### Minimum optical phonon frequency, density of states near the Fermi level and mean nearest-neighbour distance of crystals that contain silicon

The 9 crystals that contain silicon in the table come with their minimum optical phonon frequency, density of states near the Fermi level and mean nearest-neighbour distance. These are HSEsol results from the unnamed code.

```
crystal	structure	min. optical phonon at Γ (cm⁻¹)	DOS within 0.2 eV of the Fermi level (states/eV per atom)	mean nearest-neighbour distance (Å)
BaSi2	CdI2 type	145.78	0.224	2.71
MoSi2	Cmcm	158.71	0.277	2.55
PtSiGe	half-Heusler	70.30	0.311	2.52
NbSi2	Cmcm	111.76	0.309	2.50
TiSi2	Cmcm	205.67	0.187	2.47
PdPtSi	half-Heusler	186.43	0.370	2.44
VSi2	Cmcm	157.14	0.293	2.43
PtRhSi	half-Heusler	227.97	0.255	2.41
CoPtSi	half-Heusler	257.63	0.294	2.34
```

- Of all entries, CoPtSi has the highest minimum optical phonon frequency, 257.63 cm⁻¹. PtSiGe has the lowest one, 70.30 cm⁻¹.
- The mean nearest-neighbour distance and the minimum optical phonon frequency tend to move in opposite directions.
- An example against the trend: BaSi2 has a mean nearest-neighbour distance of 2.71 Å, PtSiGe one of 2.52 Å. The minimum optical phonon frequency of BaSi2 is 145.78 cm⁻¹, which is higher than 70.30 cm⁻¹ for PtSiGe.